For this numerical experiment the electron affinity and ionisation energy of 13 films that contain tellurium were calculated with PBEsol, using GPAW 26.7.0, and the results are collected in the following table.

| crystal | crystal structure | film | electron affinity (eV) | ionisation energy (eV) |
|---|---|---|---|---|
| HfPt2TeSe5(010) | Cm | 7.5 Å | 5.22 | 5.281 |
| MnZnTe2(11-20) | R3m | 6.5 Å | 4.54 | 4.593 |
| Bi2Sb2Te5Se(010) | Cm | 6.4 Å | 4.44 | 4.621 |
| Sn3Te2Se(10-10) | P-3m1 | 11.3 Å | 4.31 | 4.343 |
| GeTe(10-10) | NiAs type | 7.4 Å | 4.20 | 4.253 |
| Ge4TeSeS2(010) | Cm | 9.9 Å | 4.15 | 4.785 |
| Ge3Sn2Te5(11-20) | – | 10 Å, Sn at the surface | 4.11 | 4.229 |
| ZnCd2Te3(010) | Imm2 | 13.5 Å | 3.88 | 5.163 |
| Ge3Pb2Te5(11-20) | – | 10 Å, Pb at the surface | 3.85 | 4.029 |
| AgAuTe(100) | Cmcm | 4.4 Å | 3.52 | 5.374 |
| Pb2TeSe(010) | Pmc2_1 | 15.0 Å | 3.50 | 3.723 |
| Mg3HgTe2S2(11-20) | P3m1 | 4.3 Å | 3.27 | 5.900 |
| SrTe(110) | rock salt | 11.7 Å | 2.69 | 4.046 |

Sorting the crystals by ionisation energy does not bring their electron affinity into any recognizable order. Within the table, Mg3HgTe2S2(11-20) has the highest ionisation energy, at 5.900 eV, while Pb2TeSe(010) has the lowest, at 3.723 eV. For Ge3Pb2Te5(11-20) the ionisation energy is 4.029 eV and for SrTe(110) it is 4.046 eV, so the two hardly differ, yet the electron affinity amounts to 3.85 eV in the first case and 2.69 eV in the second.